The values in the table are computed ones: the basal-plane phonon-limited resistivity at 300 K and formation energy of 11 crystals that contain tantalum, from PBEsol runs in the unnamed code.

| crystal | basal-plane phonon-limited resistivity at 300 K (μΩ cm) | formation energy (eV/atom) |
|---|---|---|
| TaSiAs (P4/nmm) | 39.79 | -0.590 |
| TaMo2 (CdI2 type) | 4.55 | -0.113 |
| Hf2TaN3 (P-6m2) | 29.18 | -1.416 |
| Ta2WCN2 (P-6m2) | 37.36 | -0.757 |
| Ta3NbC4 (P4/mmm) | 16.19 | -0.675 |
| TaN (P-62m) | 10.63 | -1.342 |
| Ta3MoN4 (P-6m2) | 27.04 | -1.124 |
| Ti2TaSi2 (P4/mbm) | 19.11 | -0.823 |
| Ta2Al3Pt (R-3m) | 21.94 | -0.596 |
| Hf2TaC2N (P-3m1) | 14.96 | -1.248 |
| TaNbN2 (P-6) | 16.79 | -1.332 |

- Knowing the formation energy of a crystal in this table tells you little about its basal-plane phonon-limited resistivity at 300 K.
- A similar formation energy does not mean a similar basal-plane phonon-limited resistivity at 300 K. TaSiAs and Ta2Al3Pt have -0.590 eV/atom and -0.596 eV/atom for the formation energy, but 39.79 μΩ cm and 21.94 μΩ cm for the basal-plane phonon-limited resistivity at 300 K.
- Sorted from the highest basal-plane phonon-limited resistivity at 300 K to the lowest basal-plane phonon-limited resistivity at 300 K, the list starts with TaSiAs at 39.79 μΩ cm and ends with TaMo2 at 4.55 μΩ cm.